Results for crystals with the half-Heusler structure that contain antimony: formation energy, band gap and lattice parameter a

For 9 crystals with the half-Heusler structure that contain antimony, the table gives the formation energy, band gap and lattice parameter a as we calculate them with LDA, using Quantum ESPRESSO.

| crystal | formation energy (eV/atom) | band gap (eV) | a (Å) |
|---|---|---|---|
| NbFeSb | −0.44 | 0.512 | 5.848 |
| ScNiSb | −0.99 | 0.282 | 5.971 |
| MgCuSb | −0.31 | 0.000 | 6.090 |
| LiMgSb | −0.43 | 0.000 | 6.223 |
| MgAuSb | −0.47 | 0.000 | 6.392 |
| MgAgSb | −0.28 | 0.000 | 6.402 |
| YPtSb | −1.26 | 0.433 | 6.476 |
| LaPtSb | −1.14 | 0.310 | 6.715 |
| MgHgSb | −0.06 | 0.000 | 6.731 |

We see formation energy and band gap move in opposite directions in most rows: a crystal with a higher formation energy usually has a smaller band gap. NbFeSb and ScNiSb go against this tendency. The formation energy of NbFeSb is higher (−0.44 eV/atom against −0.99 eV/atom), yet its band gap is larger (0.512 eV against 0.282 eV). The series MgCuSb −0.31 eV/atom, MgAgSb −0.28 eV/atom, MgAuSb −0.47 eV/atom replaces one element by the next one down the group, and the formation energy does not move steadily in one direction.